### Data on band gap and volume per atom for crystals of space group Fm-3m

Listed below are 20 crystals of space group Fm-3m with their band gap and volume per atom, as obtained from r2SCAN calculations in the unnamed plane-wave code.

| crystal | band gap (eV) | volume per atom (Å³) |
|---|---|---|
| Mg2FeH6 | 2.5 | 7.1 |
| BiN3 | 0.0 | 11.2 |
| AlNi3 | 0.0 | 11.2 |
| Be2Si | 0.0 | 12.3 |
| CoSi2 | 0.0 | 12.5 |
| NiSi2 | 0.0 | 13.0 |
| Rb2NaCrF6 | 3.6 | 14.8 |
| Ba2CaTeO6 | 4.2 | 14.9 |
| NaScTl2F6 | 5.0 | 15.8 |
| Ta3Si | 0.0 | 16.6 |
| Nb3Ru | 0.0 | 16.6 |
| WGe2 | 0.0 | 18.7 |
| Rb2KAsF6 | 5.0 | 18.7 |
| KRb2TlF6 | 4.5 | 20.0 |
| WSe2 | 0.0 | 20.5 |
| Mg2Si | 0.5 | 21.2 |
| BeBr2 | 0.8 | 22.6 |
| Sn3Se | 0.0 | 25.4 |
| Cs2AgBiBr6 | 1.7 | 36.5 |
| Cs2SnI6 | 0.5 | 46.1 |

The volume per atom is largest for Cs2SnI6 (46.1 Å³) and smallest for Mg2FeH6 (7.1 Å³). The data give no consistent trend of volume per atom with band gap.